The values of band gaps in this table are calculated, not measured. They come from SCAN runs in GPAW for 9 crystals of space group Cm that contain phosphorus. All calculations start from structures that had been relaxed with PBEsol. The mean atomic mass is given for reference. It follows from the formula alone.

| crystal | band gap (eV) | mean atomic mass (u) |
|---|---|---|
| Al2GaInP4 | 1.8 | 45.30 |
| Ga4SbAs2P | 0.2 | 72.68 |
| GaIn2As2P | 0.4 | 80.03 |
| Al6Sb3As2P | 0.8 | 59.00 |
| AlGa5P6 | 1.8 | 46.79 |
| Ga4Sb2AsP | 0.4 | 78.54 |
| Al3Ga2As3P2 | 1.8 | 50.71 |
| Al3Ga3As4P2 | 1.5 | 54.31 |
| Ga3Sb3As4P2 | 0.0 | 78.01 |

- Where the mean atomic mass is higher, the band gap is mostly smaller.
- GaIn2As2P has a higher mean atomic mass than Ga3Sb3As4P2, at 80.03 u against 78.01 u. Yet its band gap is larger, at 0.4 eV against 0.0 eV.
- The 5 crystals that contain aluminium have a mean band gap of 1.5 eV. The others have a mean of 0.2 eV.

These results do not settle whether each crystal can be made. Some are purely theoretical.